### Density of states near the Fermi level, work function and surface energy in films that contain vanadium

The density of states near the Fermi level, work function and surface energy of 16 films that contain vanadium were calculated with PBEsol in VASP and are tabulated below.

```
crystal         crystal structure    film  DOS within 0.2 eV of the Fermi level (states/eV per atom)  work function (eV)  surface energy (J/m²)
TiVC2(110)                 P4/mmm   8.4 Å                                                       0.32                4.18                  1.538
Sr2VO4(001)                I4/mmm  18.8 Å                                                       0.35                1.86                  0.673
Ti5VN6(100)                  C2/m   6.3 Å                                                       0.43                2.93                  1.339
TaNb3V2C6(100)               C2/m   9.2 Å                                                       0.46                4.20                  3.233
NbVN2(110)                 Cmc2_1  11.8 Å                                                       0.51                2.95                  3.290
TaV2MoC4(010)                C2/m   7.5 Å                                                       0.60                4.48                  3.275
VSnH(11-20)                 P-6m2   6.5 Å                                                       0.76                4.20                  1.391
VAl3(100)                  I4/mmm   3.7 Å                                                       0.79                4.44                  2.071
V2C(010)                     Pbcn   8.5 Å                                                       0.82                3.64                  3.686
TaVWSi6(110)                 I4mm   6.8 Å                                                       0.83                4.28                  2.416
VCo2NiSi2(010)             P2_1/m   3.5 Å                                                       0.89                4.72                  2.404
VNiP(110)            half-Heusler   5.7 Å                                                       0.93                4.63                  1.583
Ta2V3Si(10-10)           P6_3/mmc  12.7 Å                                                       1.05                4.39                  3.028
VFe(110)                CsCl type  12.0 Å                                                       1.14                4.55                  2.640
VRh2Sn(100)                I4/mmm   6.0 Å                                                       1.14                4.46                  2.118
VPt2(010)                    Immm   5.7 Å                                                       1.41                4.75                  3.047
```

Density of states near the Fermi level and work function tend to rise together, a higher density of states near the Fermi level mostly going with a larger work function. TaVWSi6(110) departs from this: its density of states near the Fermi level is higher than that of TaV2MoC4(010) (0.83 states/eV per atom against 0.60 states/eV per atom), yet its work function is smaller (4.28 eV against 4.48 eV). VRh2Sn(100) and VCo2NiSi2(010) also depart from the tendency: VRh2Sn(100) has the higher density of states near the Fermi level (1.14 states/eV per atom against 0.89 states/eV per atom), yet its work function is smaller (4.46 eV against 4.72 eV). The density of states near the Fermi level ranges from 0.32 states/eV per atom for TiVC2(110) to 1.41 states/eV per atom for VPt2(010). The 4 crystals that contain carbon have a mean density of states near the Fermi level of 0.55 states/eV per atom, the others one of 0.85 states/eV per atom.